### Computed outward shift of the neighbours, gap between filled and empty levels, maximum shift of a host atom and defect formation energy for a set of point defects in crystals that contain sulfur

This entry collects the outward shift of the neighbours, gap between filled and empty levels, maximum shift of a host atom and defect formation energy of 14 point defects in crystals that contain sulfur. The values are results of PBE calculations performed with VASP 6.6.1.

```
crystal     crystal structure                                                                       defect  mean outward shift of neighbours (Å)  gap between filled and empty levels (eV)  max. shift of a host atom (Å)  defect formation energy (eV)
MgCdS2                   P3m1                          S vacancy (next to 3 Cd and 1 Mg), cell of 35 atoms                                -0.102                                      1.89                          1.146                         2.569
Zn5SeS4                   I-4                                           Se-on-S antisite, cell of 30 atoms                                 0.089                                      1.79                          0.092                         0.251
Zn5CdS6                  P3m1                                    S vacancy (site 1 of 6), cell of 35 atoms                                -0.086                                      1.62                          0.746                         3.512
Zn6SeS5                  P3m1                                    S vacancy (site 5 of 5), cell of 35 atoms                                -0.233                                      1.53                          0.534                         3.561
Zn3Se2S                  P3m1                                           Se-on-S antisite, cell of 24 atoms                                 0.080                                      1.28                          0.101                         0.147
Al5AgS8                 F-43m                                   S vacancy (next to 4 Al), cell of 27 atoms                                 0.032                                      1.21                          0.475                         3.427
ZnBeS2                   P3m1   S-on-Be antisite, −3% biaxial strain in the (0001) plane, cell of 36 atoms                                 0.281                                      1.01                          0.322                         4.723
Zn2Hg2SeS3               Pmm2                                           S-on-Se antisite, cell of 32 atoms                                -0.086                                      0.29                          0.105                        -0.048
MgSn2Se2S               P-3m1                                                 Mg vacancy, cell of 23 atoms                                 0.174                                      0.18                          0.286                         2.175
ZnHgTeS                  P3m1                                                 Hg vacancy, cell of 35 atoms                                -0.119                                      0.00                          0.248                         1.833
ReTeS                   F-43m                                                 Re vacancy, cell of 23 atoms                                -0.106                                      0.00                          0.220                         2.195
WMo2Se4S2                   –             W-on-Se antisite (next to 1 Mo and 2 W), sheet, cell of 27 atoms                                 0.022                                      0.00                          0.090                         6.154
GeSn2Te2S                P3m1                            Te-on-Sn antisite (3-fold site), cell of 24 atoms                                 0.437                                      0.00                          0.529                         1.549
Sn4Te2SeS                P2/m  S-on-Se antisite, −1.5% biaxial strain in the (001) plane, cell of 32 atoms                                -0.061                                      0.00                          0.078                         0.078
```

Comparison of the outward shift of the neighbours with the maximum shift of a host atom reveals no consistent tendency in either direction. The mean outward shift of the neighbours is 0.183 Å for the 3 crystals that contain tin, as against -0.021 Å for the rest of the table. The energies given here are for neutral defects and assume exchange of atoms with the pure elements.